## Crystals with the wurtzite structure: formation energy, lattice parameter c, mean nearest-neighbour distance and density of states near the Fermi level

We calculate the formation energy, lattice parameter c, mean nearest-neighbour distance and density of states near the Fermi level of 9 crystals with the wurtzite structure with r2SCAN, using VASP 6.6.1, and collect the results in the table below.

| crystal | formation energy (eV/atom) | c (Å) | mean nearest-neighbour distance (Å) | DOS within 0.2 eV of the Fermi level (states/eV per atom) |
|---|---|---|---|---|
| YSe | -1.4984 | 8.1912 | 2.7688 | 1.730 |
| LaTe | -1.2200 | 9.5213 | 3.1015 | 1.921 |
| NbN | -0.9511 | 6.0086 | 1.9729 | 0.255 |
| TaN | -0.9286 | 6.0965 | 1.9664 | 0.186 |
| PtSi | -0.4154 | 6.8297 | 2.3273 | 0.309 |
| PdSe | -0.1210 | 7.2566 | 2.4442 | 0.854 |
| PtS | -0.0475 | 6.8287 | 2.3146 | 0.747 |
| WP | 0.1666 | 8.0893 | 2.3791 | 0.609 |
| TaAs | 0.2217 | 9.2266 | 2.6038 | 1.143 |

Crystals with a higher density of states near the Fermi level tend to have a larger mean nearest-neighbour distance as well, although the trend is not strict. The tendency does not hold for PtS and PtSi. With a density of states near the Fermi level of 0.747 states/eV per atom, PtS exceeds PtSi (0.309 states/eV per atom) in this respect, but its mean nearest-neighbour distance of 2.3146 Å is smaller than that of PtSi, which is 2.3273 Å. LaTe has the highest density of states near the Fermi level in the table (1.921 states/eV per atom), and TaN has the lowest density of states near the Fermi level (0.186 states/eV per atom).